Minimum direct gap, Debye temperature and shear modulus for a set of crystals that contain zirconium

Table entries give the minimum direct gap, Debye temperature and shear modulus for 21 crystals that contain zirconium. These values come from PBE calculations carried out in the unnamed code. Mean atomic masses are taken from the formula of each crystal.

```
crystal            structure  minimum direct gap (eV)  mean atomic mass (u)  elastic Debye temperature (K)  shear modulus (GPa)
ZrZnF6                 Fm-3m                      6.4                 33.82                          385.2                 29.1
ZrTiPb2O6               P4mm                      2.9                 64.95                          289.2                 33.6
Zr3Si3N8                 P-6                      2.1                 33.57                          426.1                 37.3
Zr3HfO8                 C222                      4.0                 48.35                          378.8                 41.7
LaZr2CuO6             P4/mmm                      1.2                 48.09                          396.9                 46.4
SrZr2PbO6               Pmm2                      3.4                 57.33                          384.3                 51.6
ZrSO                   P2_13                      3.1                 46.43                          435.6                 52.4
MgZr4ZnO10              Amm2                      4.4                 38.41                          472.6                 53.2
ZrPtSi          half-Heusler                      1.9                104.80                          326.8                 62.4
Ba3Zr2O7              I4/mmm                      3.3                 58.87                          431.9                 65.5
NaLaZr2O6             P4/mmm                      3.4                 44.03                          523.4                 75.0
BaSrZr2O6               Pmm2                      3.5                 50.34                          498.7                 77.1
PbZrO3      cubic perovskite                      2.4                 69.28                          426.6                 77.5
KLaZr2O6               Fm-3m                      2.5                 45.64                          548.2                 85.2
ZrTiN2O                   Cc                      1.8                 36.62                          595.5                 85.7
ZrO2                  P2_1/c                      3.7                 41.07                          565.6                 86.1
ZrHfSiGeO8               I-4                      4.2                 41.54                          560.3                 89.4
SrZrO3      cubic perovskite                      3.6                 45.37                          562.9                 89.4
Ba3Zr2SnO9              Cmmm                      3.8                 57.14                          504.0                 89.8
ZrHf3O8                 P2/m                      3.8                 62.89                          494.8                 98.8
ZrHf3O8                   P1                      4.3                 62.89                          492.4                102.2
```

The Debye temperature and the shear modulus tend to increase together. The tendency does not hold for ZrTiN2O and ZrHf3O8 (P1). Of the two, ZrTiN2O has the higher Debye temperature, at 595.5 K compared with 492.4 K. Its shear modulus, however, is lower: 85.7 GPa compared with 102.2 GPa. The Debye temperature hardly separates Zr3Si3N8 (426.1 K) from PbZrO3 (426.6 K). The shear modulus does, with 37.3 GPa against 77.5 GPa.